### Table of Poisson's ratio and Young's modulus for crystals of 5 elements

This memo covers 20 crystals of 5 elements. For each one the table gives the Poisson's ratio and Young's modulus, calculated with PET-OMAD-S in UPET.

| crystal | structure | Poisson's ratio | Young's modulus (GPa) |
|---|---|---|---|
| B12Bi2SbAs3P6 | Pm | 0.214 | 233 |
| ZrHfTi2Si4Ge4 | C2 | 0.216 | 209 |
| TaNbW2C2N2 | Pmm2 | 0.234 | 536 |
| ZrHfSi2SeS | Imm2 | 0.238 | 193 |
| ZrHfTi2Si3Ge | Pm | 0.242 | 215 |
| AlAgSiTe2Se2 | C2 | 0.256 | 48 |
| TaNbSbPS2 | Pm | 0.260 | 129 |
| Ta4NbWC2N4 | Imm2 | 0.260 | 436 |
| ZnHgSnSe2S2 | C2 | 0.260 | 44 |
| Li2YSbTeSe3 | Pm | 0.272 | 53 |
| AlGa2InSbAs3 | Pmm2 | 0.282 | 74 |
| Al2GaInB2Sb6 | C2 | 0.294 | 74 |
| MgZnSi2Sb2As2 | C2 | 0.307 | 65 |
| Sr3Zn6Sb3AsP2 | P31m | 0.323 | 57 |
| Zn2Cd2TeSeS2 | Fmm2 | 0.338 | 56 |
| Mg2ZnCdHg2Te6 | Pmm2 | 0.361 | 33 |
| NaBeAgSnSe4 | I-4 | 0.372 | 36 |
| Mg3CdHgSe4S | Pm | 0.375 | 37 |
| Mg2Hg2Te2SeS | Pmm2 | 0.377 | 32 |
| HfCu2HgSeS3 | Cm | 0.414 | 38 |

The data show an inverse link between Young's modulus and Poisson's ratio, although some crystals may not follow it. One exception is Al2GaInB2Sb6: its Young's modulus is higher than that of AlAgSiTe2Se2 (74 GPa against 48 GPa), yet its Poisson's ratio is higher (0.294 against 0.256).